Computed mean nearest-neighbour distance and density: crystals that contain gallium

The table lists mean nearest-neighbour distance and density for 8 crystals that contain gallium, calculated with LDA in SIESTA.

| crystal | mean nearest-neighbour distance (Å) | density (g/cm³) |
|---|---|---|
| Ga2Ge2Te5 (P-3m1) | 2.814 | 6.57 |
| GaInTe5 (I-4) | 2.737 | 6.28 |
| ZnGa2Se4 (I-4) | 2.422 | 5.41 |
| Ga4As3P (R3m) | 2.407 | 5.08 |
| Ga4As3P (I-42m) | 2.389 | 5.11 |
| Y3Sc3GaN7 (R3m) | 2.265 | 5.63 |
| YAl2GaN4 (C2/m) | 2.044 | 5.58 |
| GaAuO2 (R3m) | 1.932 | 9.65 |

No clear trend links the mean nearest-neighbour distance to the density in these crystals.